# Arsenic-doped crystals that contain carbon compared by distance to the site's neighbours and change in volume per atom

What this table holds is the distance to the site's neighbours and change in volume per atom of 17 arsenic-doped crystals that contain carbon. None of it is measured: every value comes from PBEsol calculations run in VASP.

| crystal | crystal structure | defect | mean distance to neighbours (Å) | change in volume (%) |
|---|---|---|---|---|
| C | diamond | As-doped, +0.5% biaxial strain in the (111) plane, cell of 32 atoms | 1.797 | 3.0 |
| CuSeCN | R3m | As-doped, cell of 32 atoms | 1.878 | -0.7 |
| Si5C3 | Pm | As-doped, cell of 32 atoms | 1.949 | -0.2 |
| Si5C | P2/m | As-doped, cell of 24 atoms | 1.998 | 6.0 |
| Si3C | P3m1 | As-doped, cell of 36 atoms | 2.043 | 0.4 |
| Si3GeC4 | P3m1 | As-doped, cell of 32 atoms | 2.240 | 4.7 |
| WSiC2 | P3m1 | As-doped, −0.5% biaxial strain in the (0001) plane, cell of 32 atoms | 2.252 | 1.9 |
| Li2Fe2CS | P4mm | As-doped, cell of 24 atoms | 2.310 | 6.1 |
| Si3GeC2 | I-4m2 | As-doped, cell of 30 atoms | 2.322 | 0.8 |
| Al4C3 | R-3m | As-doped, +1.5% biaxial strain in the (0001) plane, cell of 28 atoms | 2.324 | 2.7 |
| Si2C | P-3m1 | As-doped, cell of 24 atoms | 2.343 | 3.9 |
| SiGe2C | P3m1 | As-doped, cell of 36 atoms | 2.363 | 0.9 |
| Si2GeC | I-42d | As-doped, cell of 32 atoms | 2.400 | -0.3 |
| In4CN3 | Pm-3m | As-doped, cell of 32 atoms | 2.558 | 4.2 |
| In2CO | P-6m2 | As-doped, cell of 32 atoms | 2.559 | 4.4 |
| In2CS | P3m1 | As-doped, cell of 36 atoms | 2.596 | 3.4 |
| Nb2SnC | P6_3/mmc | As-doped, cell of 32 atoms | 3.043 | -1.2 |

Sorting by distance to the site's neighbours leaves the changes in volume per atom scattered, so for this set there is no clear link between them. As-doped Li2Fe2CS and As-doped Al4C3 have nearly the same distance to the site's neighbours, 2.310 Å and 2.324 Å, yet their changes in volume per atom are clearly apart, at 6.1 % and 2.7 %.